The table below lists the band gap, mean nearest-neighbour distance and density of 11 crystals that contain selenium. I calculate all values with r2SCAN in the unnamed plane-wave code.

```
crystal       structure  band gap (eV)  mean nearest-neighbour distance (Å)  density (g/cm³)
CdPb3Se4          Pm-3m           0.00                               3.0346            7.798
HfSe            WC type           0.00                               2.7169           11.057
PtSe2              Pnnm           0.00                               2.5276            9.300
Hg5TeSe3S          Imm2           0.00                               2.6698            7.759
Sn4TeSeS6           R3m           0.58                               2.6233            4.750
Na2LiCuSe2        P-6m2           0.75                               2.6429            3.816
Li2YSbTe2Se2       P2/m           0.89                               2.8857            5.022
ZrCdSeC            P3m1           1.09                               2.2237            5.345
Zn4TeSe2S            Cm           1.34                               2.4148            5.160
KNaH2SeS             Pm           3.20                               1.8941            2.156
Li4SeSO8            P-1           5.26                               1.6627            2.590
```

The mean nearest-neighbour distance is largest for CdPb3Se4, at 3.0346 Å, and smallest for Li4SeSO8, at 1.6627 Å. I see a tendency for the mean nearest-neighbour distance to be smaller in crystals whose band gap is larger. Against this tendency, Li2YSbTe2Se2 has a larger band gap than PtSe2 (0.89 eV against 0.00 eV) and yet a larger mean nearest-neighbour distance (2.8857 Å against 2.5276 Å).